## Crystals with the spinel structure that contain tellurium: elastic constant C11, elastic constant C12 and Young's modulus

The following table contains calculated values of the elastic constant C11, elastic constant C12 and Young's modulus for 6 crystals with the spinel structure that contain tellurium. The calculations were carried out in MACE 0.3.16 with MACE-MPA-0.

| crystal | C11 (GPa) | C12 (GPa) | Young's modulus (GPa) |
|---|---|---|---|
| LiTi2Te4 | 53.3 | 36 | 32.69 |
| Co2CuTe4 | 111.8 | 51 | 79.86 |
| Ni2CuTe4 | 86.9 | 53 | 58.43 |
| Cr2FeTe4 | 61.8 | 33 | 48.87 |
| CuRh2Te4 | 110.4 | 63 | 60.19 |
| FeNi2Te4 | 116.6 | 24 | 95.57 |

Without exception, the ranking of the crystals by Young's modulus matches their ranking by elastic constant C11.